Using UPET, we computed the layer spacing, energy above the bulk and mean nearest-neighbour distance of 8 sheets that contain zinc at the PET-OMAD-S+D3(BJ) level. The results are listed in the table.

```
crystal,form,layer spacing (Å),energy above the bulk (J/m²),mean nearest-neighbour distance (Å)
Zn2PBr,3 layers,6.535,0.46,2.33
Zn2AsBr,3 layers,6.561,0.45,2.41
Zn2In2S5,2 layers,15.021,0.96,2.36
MgZnCl4,2 layers,5.697,0.30,2.45
ZnBi2Se4,2 layers,12.272,0.69,2.74
ZnGa2S4,2 layers,11.828,0.42,2.26
Zn2NCl,4 layers,6.332,0.50,2.03
ZnCl2,3 layers,5.230,0.27,2.26
```

A larger layer spacing is, for most of the crystals, accompanied by a higher energy above the bulk. For ZnGa2S4 and Zn2NCl the trend is reversed: ZnGa2S4 has the larger layer spacing of the two (11.828 Å against 6.332 Å), while its energy above the bulk is lower (0.42 J/m² against 0.50 J/m²). A mean layer spacing of 5.753 Å is found for the 3 crystals that contain chlorine, and one of 10.443 Å for all others. Among the crystals considered, Zn2In2S5 has the largest layer spacing (15.021 Å), whereas ZnCl2 has the smallest layer spacing (5.230 Å).